MACE was used with MACE-MPA-0 to calculate mean nearest-neighbour distance, maximum zone-centre phonon frequency without LO shift, elastic constant C11 and elastic constant C33. The calculations cover 13 crystals that contain sulfur. The table below gives the results.

```
crystal           mean nearest-neighbour distance (Å)  max. phonon at Γ, no LO shift (cm⁻¹)  C11 (GPa)  C33 (GPa)
Sr3SiS (P3m1)                                  3.0464                                   225       33.2      29.18
ZnHgPbS3 (P3m1)                                2.5128                                   292       54.5      77.01
Cd3HgSeS3 (P3m1)                               2.5981                                   267       65.8      81.60
GeSnS2 (R-3m)                                  2.7919                                   235       95.5      91.36
ScAgSO (P3m1)                                  2.2482                                   397      103.4      93.19
MgSnPbS3 (P3m1)                                2.8094                                   285       80.0      94.83
MgZnCd2S4 (P3m1)                               2.4525                                   340       78.6      98.12
Cd4SnS5 (R-3m)                                 2.7695                                   249       99.7     104.16
Mg2ZnS3 (P3m1)                                 2.4092                                   367       96.0     105.36
Mg2PbS3 (P-3m1)                                2.6981                                   347      106.9     117.38
CuPtS2 (P-3m1)                                 2.5086                                   238       76.8     123.86
Mg4As2S (P4/mmm)                               2.6468                                   284       90.5     130.57
CaMgSO (R3m)                                   2.4332                                   363       53.8     159.15
```

The maximum zone-centre phonon frequency without LO shift is highest for ScAgSO (397 cm⁻¹) and lowest for Sr3SiS (225 cm⁻¹). Crystals with a higher maximum zone-centre phonon frequency without LO shift mostly have a smaller mean nearest-neighbour distance. MgSnPbS3 and CuPtS2 are an example of an exception. Although the maximum zone-centre phonon frequency without LO shift of MgSnPbS3 is higher, at 285 cm⁻¹ against 238 cm⁻¹, its mean nearest-neighbour distance is larger, at 2.8094 Å against 2.5086 Å. Another exception is Mg2PbS3 compared with ZnHgPbS3. Mg2PbS3 has the higher maximum zone-centre phonon frequency without LO shift, at 347 cm⁻¹ against 292 cm⁻¹. Its mean nearest-neighbour distance is nonetheless larger, at 2.6981 Å against 2.5128 Å. The mean maximum zone-centre phonon frequency without LO shift is 331 cm⁻¹ for the 6 crystals that contain magnesium and 272 cm⁻¹ for all others.